# Calculated net spin moment per atom and degree of spin polarisation near the Fermi level of crystals that contain oxygen

This table covers 12 crystals that contain oxygen. The columns give net spin moment per atom and degree of spin polarisation near the Fermi level, calculated with PBE in SIESTA. The crystal structures were relaxed beforehand with PBEsol, a different method.

```
crystal    structure  net moment per atom (μB)  degree of spin polarisation (%)
ScTiGa2O6         R3                       0.1                            97.46
HfVO4           R-3m                       0.2                           100.00
Ba2LaIrO6        R-3                       0.2                            85.58
Sr2HfRuO6       I4/m                       0.2                            97.01
Sr2RuSnO6       I4/m                       0.2                            99.86
CoHgPb2O4     P4/mmm                       0.2                            51.42
Sr2CoMoO6      Fm-3m                       0.3                            93.72
TaVO4           Cmmm                       0.3                            90.42
La2MnSiO6     P4/mmm                       0.3                            67.52
Sr2FeSeO6      Fm-3m                       0.4                            47.29
LaFeO3          R-3c                       0.6                            54.67
SrLaFe2O6        R32                       0.7                            47.20
```

Where the net spin moment per atom is larger, the degree of spin polarisation near the Fermi level is mostly lower. Sr2CoMoO6 does not follow this. Its net spin moment per atom is larger than that of CoHgPb2O4, 0.3 μB against 0.2 μB. Yet its degree of spin polarisation near the Fermi level is higher: 93.72 % against 51.42 %. The degree of spin polarisation near the Fermi level is highest for HfVO4 (100.00 %) and lowest for SrLaFe2O6 (47.20 %). For the 3 crystals that contain iron, the degree of spin polarisation near the Fermi level averages 49.72 %. For the remaining crystals it averages 87.00 %.